## Comparing crystals of three elements by product of resistivity and mean free path and density of states near the Fermi level

Below you will find 8 crystals of three elements. Their product of resistivity and mean free path and density of states near the Fermi level were calculated with r2SCAN, and VASP was the program used. These calculations start from structures that had already been relaxed with PBEsol. The mean atomic mass in the table is not a calculated result. It follows directly from the chemical formula.

| crystal | structure | mean atomic mass (u) | resistivity × mean free path (×10⁻¹⁶ Ω m²) | DOS within 0.2 eV of the Fermi level (states/eV per atom) |
|---|---|---|---|---|
| TaVC2 | P-6m2 | 64 | 8.51 | 0.54 |
| In2CoCu | Heusler | 88 | 8.87 | 0.56 |
| WMoC | I-4m2 | 97 | 12.03 | 0.38 |
| WMoGe | I-4m2 | 117 | 11.02 | 0.68 |
| TaNbMo2 | Heusler | 116 | 6.65 | 0.56 |
| TaNbSi2 | Heusler | 83 | 7.41 | 0.74 |
| Al2CoCu | Heusler | 44 | 7.88 | 0.51 |
| MgNi3C | Pm-3m | 42 | 10.86 | 0.84 |

The largest product of resistivity and mean free path belongs to WMoC, at 12.03 ×10⁻¹⁶ Ω m². At the other end sits TaNbMo2, whose product of resistivity and mean free path of 6.65 ×10⁻¹⁶ Ω m² is the smallest in the table. Comparing product of resistivity and mean free path and mean atomic mass in this table, no clear relation between the two appears.

Two crystals, WMoGe and MgNi3C, have nearly equal product of resistivity and mean free path (11.02 ×10⁻¹⁶ Ω m², 10.86 ×10⁻¹⁶ Ω m²). Their mean atomic mass, on the other hand, is clearly different: 117 u compared with 42 u. Splitting the table into two groups helps. Those that contain tantalum, 3 crystals in all, average 7.52 ×10⁻¹⁶ Ω m² in product of resistivity and mean free path, compared with 10.13 ×10⁻¹⁶ Ω m² for the rest.